**Calculated energy above the bulk, band gap and effective electron mass of sheets that contain selenium**

The following 6 sheets that contain selenium are shown with energy above the bulk, band gap and effective electron mass. The calculations used rVV10 and were run in VASP.

```
crystal           form  energy above the bulk (J/m²)  band gap (eV)  electron mass (mₑ)
AsSe2         2 layers                          0.43          1.113                 0.4
MoSe2         4 layers                          0.47          0.886                 0.8
Th2SeS5       2 layers                          0.33          1.399                 0.3
HfIn2Se3      2 layers                          0.53          0.297                 0.5
Al2Se5        4 layers                          0.36          1.174                 0.2
PbSeO3    single layer                          0.78          3.498                 0.9
```

At 0.9 mₑ, the effective electron mass of PbSeO3 is the largest here. The effective electron mass of Al2Se5, 0.2 mₑ, is the smallest. Crystals with a larger effective electron mass mostly have a higher energy above the bulk too. Compare MoSe2 and HfIn2Se3. The effective electron mass is larger for MoSe2 (0.8 mₑ) than for HfIn2Se3 (0.5 mₑ). The energy above the bulk is lower for MoSe2 (0.47 J/m²) than for HfIn2Se3 (0.53 J/m²).